Computed density and effective hole mass for crystals of four elements

The table below lists the density and effective hole mass of 14 crystals of four elements, all calculated with PBEsol in VASP.

```
crystal             density (g/cm³)  hole mass (mₑ)
Cs2Ge2BrCl5 (Cmmm)             3.79             0.1
BaAlSiH (P3m1)                 3.92             2.8
KAs4IO6 (P6/mmm)               4.20             0.8
Na2AlCoO4 (C2/m)               4.34             4.8
Mg4ZnCd3Te8 (R3m)              4.79             0.3
LuScSi2O7 (C2/c)               4.86             2.9
Cs2ZnSnI6 (P4/m)               4.93             0.3
KScSn2O6 (P4/mmm)              5.42             1.5
Ba2GePbF12 (C2/m)              5.48             3.3
BeCd2PbSe4 (Pmm2)              5.95             0.4
AlGaHgTe4 (I-4)                6.07             0.2
CsRbAu2O4 (Amm2)               6.10             2.0
CdSnPbS3 (P3m1)                6.43             0.4
Si2GeSn3N8 (Imm2)              6.44             0.8
```

No clear trend links the effective hole mass to the density among the entries listed. Of the crystals listed, Na2AlCoO4 has the largest effective hole mass, 4.8 mₑ, and Cs2Ge2BrCl5 the smallest, 0.1 mₑ. Among the entries, 5 crystals contain oxygen. Their effective hole mass averages 2.4 mₑ, while the others average 1.0 mₑ.